Band gaps of crystals of four elements

We calculated the band gaps of 17 crystals of four elements with HSE06@PBE, using GPAW, and collected the results in the table. All structures had first been relaxed with a separate method, PBEsol. You can get the mean atomic mass from the formula alone, without any calculation of the crystal.

```json
[
  {"crystal": "Bi2Sb2Te3S3 (Cm)", "mean atomic mass (u)": 114, "band gap (eV)": 0.951},
  {"crystal": "Al3InAs3N (Cm)", "mean atomic mass (u)": 54, "band gap (eV)": 1.121},
  {"crystal": "Al2InBP4 (Pmm2)", "mean atomic mass (u)": 38, "band gap (eV)": 1.279},
  {"crystal": "Cs2GePbBr6 (Fm-3m)", "mean atomic mass (u)": 103, "band gap (eV)": 1.446},
  {"crystal": "Sr2SeSO2 (R3m)", "mean atomic mass (u)": 53, "band gap (eV)": 1.694},
  {"crystal": "Zn2GaAgO4 (P2/m)", "mean atomic mass (u)": 47, "band gap (eV)": 1.908},
  {"crystal": "ZnCd2SeS2 (I-4m2)", "mean atomic mass (u)": 72, "band gap (eV)": 1.977},
  {"crystal": "ZnBeCd2Se4 (Pmm2)", "mean atomic mass (u)": 77, "band gap (eV)": 2.093},
  {"crystal": "Al4GaAs4P (I-4)", "mean atomic mass (u)": 51, "band gap (eV)": 2.104},
  {"crystal": "Zn2CdSe2S (P3m1)", "mean atomic mass (u)": 72, "band gap (eV)": 2.219},
  {"crystal": "NbAlPb2O6 (P4/mmm)", "mean atomic mass (u)": 63, "band gap (eV)": 2.393},
  {"crystal": "LaTaGe2O6 (C2/m)", "mean atomic mass (u)": 56, "band gap (eV)": 3.079},
  {"crystal": "K3TaNb2O9 (Cmmm)", "mean atomic mass (u)": 42, "band gap (eV)": 3.582},
  {"crystal": "LaTaGe2O8 (I-4m2)", "mean atomic mass (u)": 49, "band gap (eV)": 4.826},
  {"crystal": "RbCSN (Pbcm)", "mean atomic mass (u)": 36, "band gap (eV)": 5.266},
  {"crystal": "Cs2Ba2BrCl5 (Cmmm)", "mean atomic mass (u)": 80, "band gap (eV)": 5.702},
  {"crystal": "LaYTa2O8 (C2)", "mean atomic mass (u)": 60, "band gap (eV)": 5.863}
]
```

Knowing the mean atomic mass of a crystal here tells you little about its band gap. The largest band gap in the table belongs to LaYTa2O8 (5.863 eV), the smallest to Bi2Sb2Te3S3 (0.951 eV). Take the 3 crystals that contain lanthanum. Their mean band gap is 4.589 eV, against 2.410 eV for the others.